## Point defects in crystals that contain tungsten: change in volume per atom, distance to the site's neighbours and substitution energy

We calculated the change in volume per atom, distance to the site's neighbours and substitution energy of 14 point defects in crystals that contain tungsten. The method was SevenNet-l3i5. The program was SevenNet. The results are collected in the table below.

\begin{tabular}{lrrrrr}
\hline
crystal & crystal structure & defect & change in volume (\%) & mean distance to neighbours (Å) & substitution energy (eV) \\
\hline
TaWN2 & Pmm2 & Ru-doped, cell of 24 atoms & -0.894 & 2.36 & 3.3 \\
WMoSi4 & I4\_1/amd & Cr-doped, cell of 24 atoms & -0.870 & 2.59 & 0.8 \\
Ta15W & Pm-3m & Zr-doped, cell of 32 atoms & 0.524 & 2.93 & 0.4 \\
W & bcc & Cu-doped, cell of 32 atoms & -0.418 & 2.75 & 1.6 \\
W2B & I4/mcm & Nb-doped, cell of 24 atoms & 0.561 & 2.80 & -0.6 \\
W3Mo4 & R3m & Cr-doped, cell of 28 atoms & -0.873 & 2.69 & 0.2 \\
Al10WMo & P312 & Zn-doped, cell of 36 atoms & -0.009 & 2.81 & 0.5 \\
W3Si4Ge2 & C2/m & Al-doped, cell of 27 atoms & 0.480 & 2.68 & -0.2 \\
WMoB4 & R3m & Se-doped, cell of 24 atoms & 4.887 & 2.02 & 3.5 \\
W2MoSi6 & C2/m & Ni-doped, cell of 45 atoms & -0.216 & 2.60 & 0.8 \\
W4Mo & Fmmm & Hf-doped, cell of 35 atoms & 0.413 & 2.82 & -0.2 \\
Nb2WCN2 & Amm2 & Bi-doped, cell of 30 atoms & 2.298 & 2.49 & 5.7 \\
WMo & C2/m & Mn-doped, cell of 24 atoms & -0.970 & 2.71 & 0.6 \\
WSiC2 & P3m1 & In-doped, cell of 32 atoms & 2.119 & 2.29 & 2.5 \\
\hline
\end{tabular}

A pattern appears when we sort by substitution energy. As the substitution energy becomes higher, the distance to the site's neighbours mostly becomes smaller. Some crystals may break the pattern. Not every crystal follows this trend. Compare Zn-doped Al10WMo with Al-doped W3Si4Ge2. Zn-doped Al10WMo has the higher substitution energy of the two, 0.5 eV against -0.2 eV. Yet its distance to the site's neighbours is larger, 2.81 Å against 2.68 Å. The distance to the site's neighbours is largest for Zr-doped Ta15W. Its value is 2.93 Å. The distance to the site's neighbours is smallest for Se-doped WMoB4. Its value is 2.02 Å.